For this report I calculated the density and lattice parameter a of 13 crystals with the zinc-blende structure with SevenNet-l3i5, using SevenNet, and the results are collected in the table. I added the mean atomic mass for comparison. It is taken from the formula and is not an output of the calculations.

```
crystal  density (g/cm³)  a (Å)  mean atomic mass (u)
NiGe                5.93  5.277                    66
CuF                 4.88  4.826                    41
CuO                 5.65  4.538                    40
InAs                5.31  6.192                    95
SiSn                4.36  6.069                    73
TiGe                3.87  5.911                    60
CuS                 4.52  5.198                    48
MnSb                4.94  6.194                    88
InSb                5.36  6.645                   118
MgO                 2.72  4.618                    20
MoN                 7.15  4.675                    55
ZnO                 5.45  4.628                    41
TaGe                8.46  5.838                   127
```

When I compared the mean atomic mass with the lattice parameter a, a higher mean atomic mass was most of the time linked to a larger lattice parameter a. For TaGe and MnSb, the relation is reversed. The mean atomic mass of TaGe is higher (127 u against 88 u), but its lattice parameter a is smaller (5.838 Å against 6.194 Å). Of all the crystals in the table, InSb has the largest lattice parameter a (6.645 Å) and CuO the smallest (4.538 Å).